### Maximum shift of a host atom, outward shift of the neighbours and defect formation energy across arsenic vacancies

Calculations with SevenNet-l3i5+D3(BJ) in SevenNet supplied the maximum shift of a host atom, outward shift of the neighbours and defect formation energy shown for the 10 arsenic vacancies in this table.

```
crystal      crystal structure                                                defect  max. shift of a host atom (Å)  mean outward shift of neighbours (Å)  defect formation energy (eV)
Al2SbAs                    R3m                          As vacancy, cell of 27 atoms                           1.50                                 −0.49                         2.855
In3SbAs2                  P3m1            As vacancy (site 1 of 4), cell of 35 atoms                           0.91                                 −0.52                         1.911
In5Sb3As2                  R3m            As vacancy (site 2 of 2), cell of 29 atoms                           0.88                                 −0.41                         1.885
AlGa7As8                    Pm            As vacancy (site 6 of 6), cell of 31 atoms                           0.81                                 −0.37                         2.724
AlGa6As7                   R3m            As vacancy (site 6 of 7), cell of 41 atoms                           0.78                                 −0.43                         2.648
GeAsSe                       –                   As vacancy, sheet, cell of 23 atoms                           0.73                                 −0.07                         0.743
Al2Ga2SbAs3                R3m           As vacancy (next to 4 Al), cell of 31 atoms                           0.72                                 −0.41                         3.484
InAs               zinc blende                          As vacancy, cell of 31 atoms                           0.62                                 −0.62                         1.681
Al4GaAs2P3                 R3m  As vacancy (next to 1 Al and 3 Ga), cell of 29 atoms                           0.54                                 −0.41                         2.762
Al2AsP                   P-4m2                          As vacancy, cell of 31 atoms                           0.44                                 −0.41                         3.617
```

Plotted against each other, the defect formation energy and the maximum shift of a host atom of these crystals scatter without a clear trend. Of the crystals in the table, the As vacancy in Al2SbAs has the largest maximum shift of a host atom, at 1.50 Å, and the As vacancy in Al2AsP has the smallest, at 0.44 Å. All defects are treated as neutral, with energies given for atoms exchanged with the pure elements.